The table below lists the density of states near the Fermi level and net spin moment per atom of 7 crystals that contain nickel. All values were calculated with PW91 in FLEUR. The structures used here had been relaxed beforehand with a different method, PBEsol.

| crystal | structure | DOS within 0.2 eV of the Fermi level (states/eV per atom) | net moment per atom (μB) |
|---|---|---|---|
| Mn2GaNiN | P4/mmm | 0.6 | 0.651 |
| MnNi2Sn | Heusler | 0.6 | 0.989 |
| Fe2NiPt | R-3m | 0.9 | 1.592 |
| Co4NiRu3 | Amm2 | 1.2 | 0.701 |
| FeNi | CsCl type | 1.5 | 1.734 |
| Co2NiSn | F-43m | 1.5 | 0.668 |
| Co3Ni3Ru2 | P-4m2 | 1.5 | 0.720 |

The net spin moment per atom spans from 0.651 μB for Mn2GaNiN to 1.734 μB for FeNi. Sorting by density of states near the Fermi level does not put the net spin moment per atom values into any recognisable order. If only the 3 crystals that contain cobalt are taken, the mean net spin moment per atom is 0.696 μB. For the crystals that remain it is 1.242 μB.